Listed below are 11 strontium vacancies with their maximum atomic spin moment, maximum shift of a host atom and defect formation energy, as computed with PBEsol in the unnamed code.

```
crystal       crystal structure                                                                  defect  max. spin moment of an atom (μB)  max. shift of a host atom (Å)  defect formation energy (eV)
Sr2AlMoO6                 Fm-3m                                            Sr vacancy, cell of 39 atoms                              0.21                          0.061                          4.10
SrAu2O4                  I4_1/a                                            Sr vacancy, cell of 27 atoms                              0.13                          0.115                          9.09
SrCaF4                   P4/mmm                                            Sr vacancy, cell of 47 atoms                              0.17                          0.139                         13.81
Sr4SnO6                    R-3c                              Sr vacancy (6-fold site), cell of 43 atoms                              0.12                          0.178                          7.18
Sr3Fe2CuO6               P4/mmm                              Sr vacancy (site 2 of 2), cell of 47 atoms                              2.59                          0.189                          5.68
Sr2TiO4                    Immm  Sr vacancy, −0.75% biaxial strain in the (100) plane, cell of 34 atoms                              0.19                          0.230                          8.43
Sr2LaRuO6                   R-3                                            Sr vacancy, cell of 29 atoms                              1.29                          0.248                          6.50
Sr2ZrRuO6                  I4/m                                            Sr vacancy, cell of 29 atoms                              1.30                          0.253                          5.87
Sr2Fe2Se2OF2             I4/mmm                                            Sr vacancy, cell of 35 atoms                              3.06                          0.272                          4.88
Sr3GeO5                   P-43m                                            Sr vacancy, cell of 35 atoms                              0.60                          0.295                          7.64
SrHfO3                     Pnma                                            Sr vacancy, cell of 39 atoms                              0.16                          0.348                          9.07
```

Of the crystals listed, the Sr vacancy in Sr2Fe2Se2OF2 has the largest maximum atomic spin moment (3.06 μB) and the Sr vacancy in Sr4SnO6 the smallest (0.12 μB). Crystals with a larger maximum atomic spin moment generally have a lower defect formation energy.

The Sr vacancy in SrCaF4 and the Sr vacancy in Sr4SnO6 are one exception. The Sr vacancy in SrCaF4 has the larger maximum atomic spin moment of the two, 0.17 μB compared with 0.12 μB, while its defect formation energy, 13.81 eV, is higher than that of the Sr vacancy in Sr4SnO6, 7.18 eV. Another exception concerns the Sr vacancy in Sr2ZrRuO6 and the Sr vacancy in Sr2AlMoO6. The maximum atomic spin moment of the Sr vacancy in Sr2ZrRuO6, 1.30 μB, is larger than that of the Sr vacancy in Sr2AlMoO6, 0.21 μB, yet the defect formation energy of the Sr vacancy in Sr2ZrRuO6, 5.87 eV, is higher than that of the Sr vacancy in Sr2AlMoO6, 4.10 eV. Energies are for neutral defects. Atoms removed from or added to the crystal are taken from or returned to the pure elements.